**Calculated Drude plasma energy, volume per atom, elastic constant C12 and electron mean free path at 300 K of elemental crystals**

We start with 8 elemental crystals. Their Drude plasma energy, volume per atom, elastic constant C12 and electron mean free path at 300 K were calculated with r2SCAN in the unnamed plane-wave code, and the table shows the results.

```json
[
  {"crystal": "Hf", "structure": "P6/mmm", "Drude plasma energy (eV)": 3.5, "volume per atom (Å³)": 22.05, "C12 (GPa)": 74.2, "electron mean free path at 300 K (nm)": 5},
  {"crystal": "Zr", "structure": "hcp", "Drude plasma energy (eV)": 4.0, "volume per atom (Å³)": 23.50, "C12 (GPa)": 65.3, "electron mean free path at 300 K (nm)": 4},
  {"crystal": "Li", "structure": "hcp", "Drude plasma energy (eV)": 6.7, "volume per atom (Å³)": 20.96, "C12 (GPa)": 13.0, "electron mean free path at 300 K (nm)": 12},
  {"crystal": "Li", "structure": "fcc", "Drude plasma energy (eV)": 6.9, "volume per atom (Å³)": 21.02, "C12 (GPa)": 11.9, "electron mean free path at 300 K (nm)": 12},
  {"crystal": "Li", "structure": "bcc", "Drude plasma energy (eV)": 7.0, "volume per atom (Å³)": 21.04, "C12 (GPa)": 12.5, "electron mean free path at 300 K (nm)": 13},
  {"crystal": "Pd", "structure": "fcc", "Drude plasma energy (eV)": 7.3, "volume per atom (Å³)": 14.91, "C12 (GPa)": 170.5, "electron mean free path at 300 K (nm)": 8},
  {"crystal": "Os", "structure": "hcp", "Drude plasma energy (eV)": 8.6, "volume per atom (Å³)": 14.01, "C12 (GPa)": 239.9, "electron mean free path at 300 K (nm)": 8},
  {"crystal": "Au", "structure": "fcc", "Drude plasma energy (eV)": 9.1, "volume per atom (Å³)": 17.54, "C12 (GPa)": 147.2, "electron mean free path at 300 K (nm)": 31}
]
```

A higher Drude plasma energy and a smaller volume per atom tend to go together in these crystals, even if not every crystal fits the pattern. Li (bcc) and Li (hcp) are an example that does not fit. Although the Drude plasma energy of Li (bcc) is higher (7.0 eV, versus 6.7 eV for Li (hcp)), its volume per atom is larger (21.04 Å³, versus 20.96 Å³). At one end of the range is Au, whose Drude plasma energy is highest in the table at 9.1 eV, and at the other end is Hf, whose Drude plasma energy is lowest, at 3.5 eV.